Below are mean nearest-neighbour distances of 9 crystals that contain tantalum, calculated with PBEsol using VASP 6.6.1. The mean atomic mass is not a calculated result. It follows from the formula.

```
crystal             mean atomic mass (u)  mean nearest-neighbour distance (Å)
TaNbTl2O6 (P4/mmm)                 77.86                               2.1826
Ta5Nb2Ru7 (P4/mmm)                128.43                               2.6944
TaNb2WO8 (P-1)                     56.55                               2.0009
Ta3MoSi2 (Fmm2)                   115.83                               2.5706
TaMo3 (Fm-3m)                     117.20                               2.7392
TiTaN2 (P3m1)                      64.21                               1.9639
SrLi2TaNbO7 (Cmcm)                 40.61                               2.0260
Ta2CrN3 (P-62m)                    75.99                               1.9804
TaGaGeC (P3m1)                     83.83                               2.1660
```

- Mean nearest-neighbour distance ranges from 1.9639 Å for TiTaN2 up to 2.7392 Å for TaMo3.
- As a rule, the entries with a higher mean atomic mass are also those with a larger mean nearest-neighbour distance.
- The trend does not hold for TiTaN2 and SrLi2TaNbO7. Although the mean atomic mass of TiTaN2 is higher (64.21 u versus 40.61 u), its mean nearest-neighbour distance is smaller (1.9639 Å versus 2.0260 Å).